We calculated the density, mean nearest-neighbour distance and density of states near the Fermi level of 11 crystals that contain nickel with r2SCAN, using VASP 6.6.1, and the results are collected in the following table. Only the mean atomic mass is taken directly from the formula rather than from the calculations.

| crystal | structure | density (g/cm³) | mean nearest-neighbour distance (Å) | mean atomic mass (u) | DOS within 0.2 eV of the Fermi level (states/eV per atom) |
|---|---|---|---|---|---|
| NiW | P4/mmm | 15.50 | 2.6376 | 121 | 0.9 |
| Ni3Sn4 | C2/m | 8.69 | 2.5859 | 93 | 0.4 |
| NbNiCu2 | F-43m | 9.01 | 2.5555 | 70 | 0.9 |
| Al2NiRh | Heusler | 7.10 | 2.5391 | 54 | 0.6 |
| ZrNiPt2Ge4 | Pm | 10.15 | 2.4677 | 104 | 0.5 |
| LuNi5 | P6/mmm | 10.01 | 2.4566 | 78 | 0.7 |
| NiIrSi4 | R-3m | 7.09 | 2.3625 | 61 | 0.2 |
| CoNiIrSi6 | P3m1 | 6.52 | 2.3131 | 53 | 0.2 |
| CoNiSiGe | Pm | 7.33 | 2.2826 | 55 | 0.3 |
| CoNiSi2 | Pmc2_1 | 6.19 | 2.2591 | 43 | 0.3 |
| CaNiH3 | cubic perovskite | 3.94 | 1.8962 | 20 | 0.2 |

In general, a higher mean atomic mass is accompanied by a larger mean nearest-neighbour distance. One departure from the trend involves ZrNiPt2Ge4 and NbNiCu2: ZrNiPt2Ge4 has the higher mean atomic mass of the two (104 u versus 70 u) but the smaller mean nearest-neighbour distance (2.4677 Å versus 2.5555 Å). The mean nearest-neighbour distance ranges from 1.8962 Å for CaNiH3 to 2.6376 Å for NiW.